For 17 crystals of space group P-6m2, I computed the volume per atom, density and formation energy with VASP at the PBE+D3(BJ) level, and the results are collected in the following table.

```
crystal     volume per atom (Å³)  density (g/cm³)  formation energy (eV/atom)
IrWO4                      11.91           10.229                     -0.7700
NbBiTe2Se2                 25.03            7.907                     -0.3473
TiW3Se4S4                  18.75            7.700                     -0.8232
NbWMo2Se8                  20.11            7.572                     -0.6820
TiWSe4                     20.41            7.426                     -0.7589
TiWO4                      11.42            7.167                     -2.1886
LuNbSe4                    23.29            6.937                     -0.9123
MoAsF                      15.46            6.797                     -0.5612
NbSe2                      20.74            6.696                     -0.8571
VWP2Cl2                    16.10            6.320                     -0.0464
HgSnSe2                    32.81            6.038                     -0.0921
GaInTe2                    32.33            5.647                     -0.2721
Cu2PBr                     19.95            4.952                      0.1769
MgGeN2                     11.09            4.677                     -0.2552
AlGa3B2N6                  13.56            3.489                     -0.0200
InB7N8                     10.76            2.917                      0.1285
Al6PN5                     16.45            2.211                     -0.2910
```

Of the crystals in the table, IrWO4 has the highest density (10.229 g/cm³) and Al6PN5 the lowest (2.211 g/cm³). The table shows a general trend of lower densities in crystals with higher formation energies. The tendency does not hold for NbBiTe2Se2 and NbSe2. The formation energy is -0.3473 eV/atom for NbBiTe2Se2 and -0.8571 eV/atom for NbSe2, so it is higher for NbBiTe2Se2, whereas the density of NbBiTe2Se2 (7.907 g/cm³) is higher than that of NbSe2 (6.696 g/cm³). Crystals that contain nitrogen, of which there are 4, average 3.323 g/cm³ in density, while the others average 7.030 g/cm³.